# Substitution energy, change in volume per atom and distance to the site's neighbours of beryllium-doped crystals

We ran MACE-MPA-0 calculations in MACE 0.3.16 for 16 beryllium-doped crystals, and the table gives their substitution energy, change in volume per atom and distance to the site's neighbours.

```
crystal      crystal structure                                                               defect  substitution energy (eV)  change in volume (%)  mean distance to neighbours (Å)
Ti2GaAs3                 P-6m2                                           Be-doped, cell of 24 atoms                       0.3                -4.060                            2.572
Cu2ZnSnS4                I-42m                                           Be-doped, cell of 32 atoms                      -0.3                -2.152                            2.172
ZnS                     P6_3mc                                           Be-doped, cell of 32 atoms                      -0.3                -1.966                            2.181
GaN                   wurtzite                                           Be-doped, cell of 36 atoms                      -0.3                -1.907                            1.827
MgGeP2                   I-42d                                           Be-doped, cell of 40 atoms                       0.8                -1.877                            2.257
In2O3                     R-3c                                           Be-doped, cell of 30 atoms                       0.5                -1.807                            2.309
AlGa3Sb2As2              P-4m2                                           Be-doped, cell of 32 atoms                       0.5                -1.611                            2.472
Ga3AlAs4                  Amm2                                           Be-doped, cell of 32 atoms                       0.6                -1.207                            2.311
InCuSe2                  I-42d                                           Be-doped, cell of 32 atoms                      -0.3                -0.933                            2.297
GaAlAs2                    R3m                                           Be-doped, cell of 32 atoms                       0.8                -0.933                            2.325
AlAs               zinc blende                                           Be-doped, cell of 54 atoms                       0.9                -0.359                            2.328
NiSi2                 fluorite                                           Be-doped, cell of 24 atoms                       2.3                -0.239                            2.332
GeTe                       R3m                                           Be-doped, cell of 32 atoms                       0.3                 0.313                            2.964
C                      diamond                                           Be-doped, cell of 54 atoms                       4.8                 0.760                            1.650
BP                       I-4m2  Be-doped, +1.5% biaxial strain in the (001) plane, cell of 32 atoms                       0.7                 1.407                            2.073
SnS2                  I4_1/amd                                           Be-doped, cell of 24 atoms                       0.9                 1.518                            2.422
```

In most pairs, the crystal with the larger change in volume per atom also has the higher substitution energy. An exception appears with Be-doped GeTe (change in volume per atom 0.313 %, substitution energy 0.3 eV) and Be-doped MgGeP2 (change in volume per atom -1.877 %, substitution energy 0.8 eV): the crystal with the larger change in volume per atom, Be-doped GeTe, has the lower substitution energy. The largest change in volume per atom in the table belongs to Be-doped SnS2, at 1.518 %. At the other end is Be-doped Ti2GaAs3, with -4.060 %. The 5 crystals that contain gallium have a mean change in volume per atom of -1.944 %. The others average -0.485 %.

Defects are neutral throughout, and each energy is for atoms exchanged with the pure elements.